For this exercise we calculated the net spin moments per atom of 15 crystals that contain oxygen with MS2, using VASP, and collected the results in the table. Each crystal structure was first relaxed with PBE, and the calculations started from these geometries. The mean atomic mass in the table is not a result of the calculations. It follows from the formula alone.

```
crystal,mean atomic mass (u),net moment per atom (μB)
MnH4BrClO2 (Cm),23,0.56
NiH4BrClO2 (Cm),23,0.22
CoH4BrClO2 (Cm),23,0.33
VO2 (P4_2/mnm),28,0.33
Na2RuO3 (C2/m),33,0.33
ScFe2RuO6 (R3),35,0.10
SrMnFeAsO6 (R3),37,0.20
CdNi2O4 (I4_1/amd),42,0.29
HfTiMo2O8 (Pmmm),46,0.33
Sr2ZrRuO6 (C2/m),46,0.20
Sr2LaFeO6 (R-3),47,0.30
Sr2RuSnO6 (I4/m),49,0.20
Fe2RuBiO6 (R3),52,0.16
LaCoPO (P4/nmm),61,0.13
ZnRePb2O6 (Fm-3m),76,0.08
```

Of the crystals in the table, MnH4BrClO2 has the largest net spin moment per atom, 0.56 μB, and ZnRePb2O6 has the smallest, 0.08 μB. In most cases, the crystal with the larger net spin moment per atom has the lower mean atomic mass. A counterexample is found in Sr2LaFeO6 and ScFe2RuO6: 0.30 μB against 0.10 μB in net spin moment per atom, so Sr2LaFeO6 has the larger net spin moment per atom, but 47 u against 35 u in mean atomic mass, so its mean atomic mass is higher. One more exception: the net spin moment per atom is larger for HfTiMo2O8 (0.33 μB) than for NiH4BrClO2 (0.22 μB), but the mean atomic mass of HfTiMo2O8, 46 u, is higher than the 23 u found for NiH4BrClO2. The 3 crystals that contain chlorine have a mean net spin moment per atom of 0.37 μB, the others one of 0.22 μB.